Computed values for crystals of space group P4/nmm that contain silicon: density and lattice parameter a

This table covers 6 crystals of space group P4/nmm that contain silicon. For each, the density and lattice parameter a were computed with LDA. SIESTA was used.

| crystal | density (g/cm³) | a (Å) |
|---|---|---|
| NaAlSi | 2.2 | 4.069 |
| NiSiGe | 6.3 | 3.905 |
| CoSiGe | 6.6 | 3.820 |
| HfSiS | 8.4 | 3.473 |
| HfSiTe | 9.1 | 3.637 |
| HfSiSe | 9.2 | 3.557 |

The lattice parameter a ranges from 3.473 Å for HfSiS to 4.069 Å for NaAlSi. The lattice parameter a and the density tend to move in opposite directions. A larger lattice parameter a is mostly found with a lower density. HfSiTe is an exception. Its lattice parameter a is larger than that of HfSiS (3.637 Å against 3.473 Å). Yet its density, 9.1 g/cm³, is higher than that of HfSiS, 8.4 g/cm³.